The table below lists the gap between filled and empty levels and distance to the site's neighbours of 8 gallium-doped crystals that contain nitrogen, as calculated with LDA in VASP 6.6.1.

\begin{tabular}{lrrrr}
\hline
crystal & crystal structure & defect & gap between filled and empty levels (eV) & mean distance to neighbours (Å) \\
\hline
Si3N4 & P31c & Ga-doped, cell of 28 atoms & 0.000 & 1.86 \\
Si3Ge3N8 & P-6 & Ga-doped, cell of 28 atoms & 0.000 & 1.87 \\
Ge3Sn3N8 & Pm & Ga-doped, cell of 28 atoms & 0.000 & 1.89 \\
Si5GeN8 & I-4 & Ga-doped, cell of 28 atoms & 0.000 & 1.91 \\
AlN & wurtzite & Ga-doped, cell of 48 atoms & 4.247 & 1.93 \\
InAlN2 & P3m1 & Ga-doped, cell of 36 atoms & 1.012 & 1.99 \\
Sc2AlN3 & Cmcm & Ga-doped, cell of 24 atoms & 0.297 & 2.18 \\
YSc2AlN4 & P2/m & Ga-doped, cell of 32 atoms & 0.146 & 2.25 \\
\hline
\end{tabular}

Averaged over the 4 crystals that contain aluminium, the gap between filled and empty levels is 1.425 eV. For the remaining crystals the mean is 0.000 eV. When the crystals are compared in pairs, the one with the larger distance to the site's neighbours usually also has the larger gap between filled and empty levels. A counterexample is Ga-doped YSc2AlN4, whose distance to the site's neighbours (2.25 Å) is larger than that of Ga-doped AlN (1.93 Å) but whose gap between filled and empty levels (0.146 eV) is smaller than the value for Ga-doped AlN (4.247 eV).